### Density of states near the Fermi level and lattice parameter c across crystals of the NiAs type

Here is a table of 9 crystals of the NiAs type with their density of states near the Fermi level and lattice parameter c, all calculated with LDA in VASP.

```
crystal,DOS within 0.2 eV of the Fermi level (states/eV per atom),c (Å)
TiAs,0.791,6.01
CoBi,0.769,5.22
CoSb,0.609,5.09
CoAs,0.600,4.91
RuSi,0.530,5.88
CoP,0.514,4.78
GeSn,0.509,6.99
PdSi,0.449,5.32
TaN,0.167,5.54
```

The largest lattice parameter c in the table belongs to GeSn (6.99 Å), and the smallest to CoP (4.78 Å). For these crystals, knowing the density of states near the Fermi level does not help much in guessing the lattice parameter c. Going down the group in the series CoP 4.78 Å, CoAs 4.91 Å, CoSb 5.09 Å, CoBi 5.22 Å, the lattice parameter c rises at every step.